Worked example: Young's modulus, Poisson's ratio, density and volume per atom of crystals that contain sulfur

We start from 12 crystals that contain sulfur. For each of them the table gives the Young's modulus, Poisson's ratio, density and volume per atom, calculated at the PET-OMat-S level with UPET.

| crystal | structure | Young's modulus (GPa) | Poisson's ratio | density (g/cm³) | volume per atom (Å³) |
|---|---|---|---|---|---|
| YNbCS | R3m | 202.8 | 0.2573 | 5.9 | 16.0 |
| Al3GaS6 | R3 | 114.1 | 0.2938 | 3.2 | 17.8 |
| Cu2B2Te3S | C2 | 109.3 | 0.2619 | 5.9 | 19.7 |
| Zn3Ga3SbAs2S3 | Cm | 84.5 | 0.2549 | 4.6 | 23.2 |
| Al2CdS4 | spinel | 78.1 | 0.3367 | 3.5 | 19.9 |
| MnCdCu4Sn2S8 | Amm2 | 64.2 | 0.3339 | 4.5 | 21.1 |
| Pb5TeS4 | C2/m | 63.4 | 0.2680 | 7.5 | 28.7 |
| Li8TeS3 | Pm-3m | 62.2 | 0.1879 | 2.2 | 17.3 |
| Mg3Zn3Se4S2 | P-4m2 | 57.8 | 0.3195 | 3.7 | 24.0 |
| Zn2Cd3Te2Se2S | Cm | 47.7 | 0.3222 | 5.3 | 28.7 |
| MgCd2Te2S | Imm2 | 39.4 | 0.3347 | 4.7 | 31.7 |
| Na8SeS3 | Pm-3m | 35.3 | 0.2389 | 2.0 | 24.4 |

The Young's modulus ranges from 35.3 GPa for Na8SeS3 to 202.8 GPa for YNbCS. In most cases, the crystal with the higher Young's modulus has the smaller volume per atom. The tendency does not hold for Zn3Ga3SbAs2S3 and Li8TeS3. The Young's modulus of Zn3Ga3SbAs2S3 is higher, 84.5 GPa against 62.2 GPa, but its volume per atom, 23.2 Å³, is larger than that of Li8TeS3, 17.3 Å³. Compare MnCdCu4Sn2S8 and Pb5TeS4. The Young's modulus hardly differs (64.2 GPa against 63.4 GPa), while the volume per atom differs clearly (21.1 Å³ against 28.7 Å³).